**Calculated minimum direct gaps for crystals of space group I-4 that contain selenium**

This table covers 6 crystals of space group I-4 that contain selenium. Its columns hold the minimum direct gaps, which we obtain from rSCAN calculations in GPAW. PBEsol supplies the relaxed structures on which these calculations rest. The mean atomic mass does not come from the calculations. It follows from the formula.

| crystal | minimum direct gap (eV) | mean atomic mass (u) |
|---|---|---|
| HgAl2Se4 | 2.02 | 81.49 |
| GaInCu2Se4 | 0.34 | 78.44 |
| CdCu2SiSe4 | 0.85 | 72.93 |
| AlGaCu2Se4 | 0.98 | 67.46 |
| ZnAl2Se4 | 2.88 | 62.18 |
| CaAl2Se4 | 3.56 | 58.56 |

The minimum direct gap and the mean atomic mass mostly move in opposite directions in this table. The tendency fails for HgAl2Se4 against CdCu2SiSe4: the minimum direct gap of HgAl2Se4 is larger (2.02 eV versus 0.85 eV), and still its mean atomic mass is higher (81.49 u versus 72.93 u). Splitting the table, we find a mean minimum direct gap of 0.72 eV among the 3 crystals that contain copper and 2.82 eV among the remaining ones.